Debye temperature and maximum zone-centre phonon frequency without LO shift for crystals of three elements

LAMMPS 22 Jul 2025 calculations with EAM give the Debye temperature and maximum zone-centre phonon frequency without LO shift listed here for 17 crystals of three elements.

| crystal | structure | elastic Debye temperature (K) | max. phonon at Γ, no LO shift (cm⁻¹) |
|---|---|---|---|
| AlFeNi6 | P4/mmm | 412.84 | 345.9 |
| FeCo2Ni3 | P4mm | 414.89 | 314.0 |
| FeNi6Pt | Cmcm | 379.71 | 311.0 |
| Co3Ni2Pd | P3m1 | 382.62 | 306.0 |
| CoNi2Pt | Pmmm | 318.29 | 293.7 |
| Fe3Ni3Pt | R3m | 310.26 | 289.1 |
| Co2NiPd2 | R3m | 339.57 | 288.8 |
| Al2CuAg2 | R3m | 293.19 | 283.7 |
| Fe3Co3Pt2 | Pmmm | 265.53 | 274.6 |
| TiTaMo | P3m1 | 334.84 | 264.0 |
| CoCu2Ag | P3m1 | 270.96 | 260.4 |
| CoCu2Ag | P2/m | 261.97 | 254.7 |
| TiTaW2 | Cmm2 | 315.94 | 254.0 |
| Ni2PdPt | P4/mmm | 289.84 | 252.5 |
| CoNiPt2 | Pmm2 | 264.70 | 252.3 |
| TaW3Mo | Fmm2 | 359.63 | 238.7 |
| NiPdPt2 | Pmmm | 271.27 | 217.9 |

FeCo2Ni3 has the highest Debye temperature in the table, 414.89 K, and CoCu2Ag (P2/m) the lowest, 261.97 K. Where the maximum zone-centre phonon frequency without LO shift is higher, the Debye temperature is usually higher too. An exception: Fe3Co3Pt2 has a higher maximum zone-centre phonon frequency without LO shift than TaW3Mo (274.6 cm⁻¹ against 238.7 cm⁻¹), while its Debye temperature is lower (265.53 K against 359.63 K).